The table lists lattice parameter c and phonon-limited resistivity at 300 K for 8 crystals of space group P6_3/mmc that contain nitrogen, calculated with r2SCAN in the unnamed code.

```
crystal   c (Å)  resistivity from phonons at 300 K (μΩ cm)
Ti3AlN2  18.496                                      70.22
Hf2InN   14.774                                      23.89
Nb2AlN   14.445                                      33.43
Zr2AlN   14.386                                      24.77
Hf2AlN   14.278                                      18.58
Ti2InN   14.018                                      34.03
Ti2AlN   13.614                                      18.19
Ti2SiN   12.790                                      12.80
```

Phonon-limited resistivity at 300 K and lattice parameter c tend to rise together: where phonon-limited resistivity at 300 K is higher, lattice parameter c is mostly larger. Compare Ti2InN and Hf2InN: phonon-limited resistivity at 300 K 34.03 μΩ cm against 23.89 μΩ cm, lattice parameter c 14.018 Å against 14.774 Å. Here the higher phonon-limited resistivity at 300 K comes with a lattice parameter c that is smaller. Down one group, with the other element fixed, the phonon-limited resistivity at 300 K does not change in one direction: Ti2AlN 18.19 μΩ cm, Zr2AlN 24.77 μΩ cm, Hf2AlN 18.58 μΩ cm. Phonon-limited resistivity at 300 K ranges from 12.80 μΩ cm for Ti2SiN to 70.22 μΩ cm for Ti3AlN2.